## Crystals that contain silver: calculated formation energy, volume per atom and density

Below, 18 crystals that contain silver are listed together with their formation energy, volume per atom and density, which were obtained from r2SCAN calculations in VASP.

\begin{tabular}{lrrrr}
\hline
crystal & structure & formation energy (eV/atom) & volume per atom (Å³) & density (g/cm³) \\
\hline
AgInTe2 & P4/mmm & -0.23 & 27.3 & 7.3 \\
AgInTe2 & R-3m & -0.26 & 27.2 & 7.3 \\
Na3AgC2O6 & P-6m2 & -1.62 & 12.1 & 3.4 \\
La2MgInAg4 & P4/mmm & -0.33 & 23.5 & 7.5 \\
LiGaAg2 & Heusler & -0.20 & 15.6 & 7.8 \\
Ca3Ag3AsP2 & P-62c & -0.88 & 20.4 & 5.2 \\
MgAg2GeSe4 & Ama2 & -0.43 & 26.0 & 5.0 \\
ZnAg & Fd-3m & 0.02 & 15.8 & 9.1 \\
Ag2PdSn & Pmmn & -0.17 & 17.7 & 10.3 \\
ScAgSe2 & P2\_12\_12\_1 & -1.27 & 22.4 & 5.8 \\
CuAg & CsCl type & 0.13 & 14.4 & 9.9 \\
CsKAg2F6 & I422 & -2.08 & 16.7 & 5.0 \\
CdCuAgSnSe4 & I-4 & -0.43 & 26.2 & 5.7 \\
Ag3AsS3 & R3c & -0.18 & 21.7 & 5.4 \\
Cd2Ag3BiO6 & C2/m & -0.83 & 15.8 & 7.5 \\
Al2CuAg & P3m1 & 0.00 & 15.1 & 6.2 \\
AlCuAgPt & Pmmm & -0.37 & 14.4 & 11.3 \\
InAg3Au3Sn & P3m1 & -0.06 & 18.7 & 12.7 \\
\hline
\end{tabular}

A tendency is seen for the formation energy to rise with the density: a higher density mostly goes with a higher formation energy. This tendency is not followed by AlCuAgPt and Al2CuAg. Although AlCuAgPt has the higher density (11.3 g/cm³, compared with 6.2 g/cm³ for Al2CuAg), its formation energy of -0.37 eV/atom is lower than the 0.00 eV/atom of Al2CuAg. It is not shown by calculations of this kind whether all of these crystals can be made, and some of them exist only on paper.